The table below lists the maximum atomic spin moment and gap between filled and empty levels of 7 point defects in crystals that contain copper, as calculated with WC in SIESTA. The geometries were not relaxed in the present calculations. They had been relaxed earlier with r2SCAN.

| crystal | crystal structure | defect | max. spin moment of an atom (μB) | gap between filled and empty levels (eV) |
|---|---|---|---|---|
| ZnCu2SiS4 | Pmn2_1 | Sb-doped, cell of 32 atoms | 0.17 | 0.02 |
| MgCu2SiS4 | Pmn2_1 | Sb-doped, cell of 32 atoms | 0.18 | 0.05 |
| Cu2SiS3 | Cmc2_1 | Cl-doped, cell of 36 atoms | 0.29 | 0.14 |
| LaCuO2 | R-3m | 25% Cd | 0.34 | 0.00 |
| AlCuO2 | P6_3/mmc | P-doped, cell of 32 atoms | 0.42 | 0.00 |
| CrCuS2 | R3m | S interstitial, cell of 29 atoms | 2.87 | 0.40 |
| CoCu2SnS4 | I-42m | Fe-doped, cell of 32 atoms | 3.15 | 0.00 |

The values of gap between filled and empty levels and maximum atomic spin moment do not appear to be related in any systematic way here. A distinction can be drawn between the 3 crystals that contain silicon, with a mean maximum atomic spin moment of 0.21 μB, and the rest, with 1.70 μB. The largest maximum atomic spin moment in the table belongs to Fe-doped CoCu2SnS4 (3.15 μB), the smallest to Sb-doped ZnCu2SiS4 (0.17 μB).